**Crystals of space group R3 compared by elastic constant C33 and Poisson's ratio**

For 9 crystals of space group R3, the elastic constant C33 and Poisson's ratio were calculated with GFN1-xTB in tblite 0.8.0, and the results are collected below.

```
crystal      C33 (GPa)  Poisson's ratio
AlGa7Sb2As6     106.29             0.27
AlGa7As6P2       99.37             0.25
YAl2Ga5O12      197.84             0.40
Co3PdSi4        210.44             0.35
ScGa3O6         209.81             0.34
ScGa5N6         187.69             0.32
AlGa5As6        116.87             0.27
AlGa7As6N2      103.81             0.27
AlGa3O6         219.83             0.42
```

On the whole, the Poisson's ratio is higher where the elastic constant C33 is higher, although the rule is not strict. One exception is Co3PdSi4, which has a higher elastic constant C33 than YAl2Ga5O12 (210.44 GPa against 197.84 GPa) but a lower Poisson's ratio (0.35 against 0.40).

Of the crystals in the table, AlGa3O6 has the highest Poisson's ratio, at 0.42, while AlGa7As6P2 has the lowest, at 0.25. The mean Poisson's ratio is 0.27 for the 4 crystals that contain arsenic and 0.37 for those that do not.

Whether each of these crystals can be made is not something these calculations can decide, and some of them have so far existed only on paper.